This entry collects 8 single layers that contain selenium. For each one I list the band gap, ionisation energy and electron affinity, calculated in CP2K at the LDA level. Geometries: relaxed earlier with r2SCAN+D3(BJ), then kept fixed for these calculations.

| crystal | band gap (eV) | ionisation energy (eV) | electron affinity (eV) |
|---|---|---|---|
| ZrSeS | 0.52 | 6.1 | 5.57 |
| Sb6Te7Se2 | 0.64 | 5.3 | 4.65 |
| Bi2Sb2Te5Se | 0.67 | 5.4 | 4.73 |
| ScSiSe3 | 1.23 | 6.4 | 5.13 |
| Mo5Te2Se8 | 1.40 | 5.3 | 3.92 |
| InSe | 1.44 | 6.1 | 4.63 |
| AlIn3Se4 | 1.55 | 5.5 | 3.93 |
| GaSe | 1.89 | 5.9 | 3.96 |

I get the smallest band gap for ZrSeS (0.52 eV) and the largest band gap for GaSe (1.89 eV). Where the band gap is larger, the electron affinity is usually smaller. The rule is not strict.

Compare ScSiSe3 and Sb6Te7Se2. The band gap of ScSiSe3 is larger (1.23 eV against 0.64 eV), and still its electron affinity is larger (5.13 eV against 4.65 eV). Mean band gap: 0.90 eV over the 3 crystals that contain tellurium, 1.33 eV over all others.